### Crystals that contain nitrogen: density, density of states near the Fermi level and volume per atom

The density, density of states near the Fermi level and volume per atom given here for 17 crystals that contain nitrogen are results of r2SCAN calculations carried out with the unnamed plane-wave code. The mean atomic mass is not a calculated result but follows from the formula.

```
crystal     structure  density (g/cm³)  DOS within 0.2 eV of the Fermi level (states/eV per atom)  mean atomic mass (u)  volume per atom (Å³)
NbV3N4          Pm-3m              6.8                                                      0.827                    38                  9.24
TiMoCN            R3m              7.1                                                      0.371                    42                 10.00
TiWCN             R3m             10.6                                                      0.313                    64                 10.05
TiTaN2           R-3m             10.6                                                      0.412                    64                 10.07
HfTi3CN3          R3m              7.6                                                      0.350                    47                 10.22
TiTaNb2N4        P3m1              9.4                                                      0.266                    59                 10.36
TiTa2Nb2N5        R3m             10.6                                                      0.433                    67                 10.46
NbW2CN2            C2             13.2                                                      0.298                    83                 10.47
ZrTaNb2N4        P4mm              9.7                                                      0.405                    64                 11.02
ZrTaN2           Pmma             11.1                                                      0.398                    75                 11.25
Hf4CN3         I4/mmm             13.5                                                      0.245                    96                 11.82
ZrHfN2           C2/m             10.5                                                      0.246                    74                 11.83
ZrHfN2           Pmmn             10.4                                                      0.222                    74                 11.84
Sc2CN            R-3m              4.0                                                      0.459                    29                 12.10
Ti3Al2RuN2       P3m1              5.2                                                      0.592                    41                 13.09
Ti3SiN2          Amm2              4.1                                                      0.556                    33                 13.64
TiPbN2          P-6m2              7.8                                                      0.680                    71                 15.15
```

A tendency is seen for the density to be higher in crystals whose mean atomic mass is higher. ZrHfN2 (Pmmn) does not follow this tendency. Compared with TiWCN, it has the higher mean atomic mass (74 u against 64 u), but the lower density (10.4 g/cm³ against 10.6 g/cm³). The highest density in the table is found for Hf4CN3 (13.5 g/cm³), the lowest for Sc2CN (4.0 g/cm³).